### The outward shift of the neighbours, defect formation energy and maximum shift of a host atom of phosphorus vacancies in crystals that contain phosphorus from calculation

This table covers 11 phosphorus vacancies in crystals that contain phosphorus. For each of them it gives the outward shift of the neighbours, defect formation energy and maximum shift of a host atom. The values come from PET-OMAD-S calculations run in UPET.

| crystal | crystal structure | defect | mean outward shift of neighbours (Å) | defect formation energy (eV) | max. shift of a host atom (Å) |
|---|---|---|---|---|---|
| CuSnPF | P4/mmm | P vacancy, cell of 31 atoms | 0.1 | 0.981 | 1.26 |
| Al2InAuP4 | Pmm2 | P vacancy (next to 2 Al and 2 Au), cell of 31 atoms | 0.6 | 1.230 | 0.74 |
| Ga2AsP | Pm | P vacancy (site 2 of 3), cell of 23 atoms | −0.1 | 2.979 | 0.53 |
| In4P3N | P-43m | P vacancy, cell of 31 atoms | −0.2 | 1.674 | 0.28 |
| SrCuP | P6_3/mmc | P vacancy, cell of 23 atoms | 0.2 | 3.724 | 0.23 |
| Mg4P2Se | P4/mmm | P vacancy, cell of 27 atoms | 0.2 | 0.559 | 0.20 |
| Y3InP4 | Pm-3m | P vacancy (next to 2 In and 4 Y), cell of 31 atoms | 0.1 | 1.774 | 0.12 |
| TiP | rock salt | P vacancy, cell of 31 atoms | 0.1 | 2.566 | 0.10 |
| CaCuP | P6_3/mmc | P vacancy, cell of 23 atoms | 0.0 | 3.792 | 0.05 |
| TaNbP2 | Cm | P vacancy (site 4 of 6), cell of 35 atoms | 0.0 | 4.286 | 0.05 |
| LaRu2P2 | I4/mmm | P vacancy, cell of 24 atoms | 0.0 | 3.827 | 0.05 |

In most pairs of crystals, the one with the higher defect formation energy has the smaller maximum shift of a host atom. The P vacancy in Ga2AsP and the P vacancy in Mg4P2Se go against this tendency. The P vacancy in Ga2AsP has the higher defect formation energy, 2.979 eV against 0.559 eV. Yet its maximum shift of a host atom is larger, 0.53 Å against 0.20 Å.

The defect energies assume neutral defects. Atoms added or removed are exchanged with the pure elements.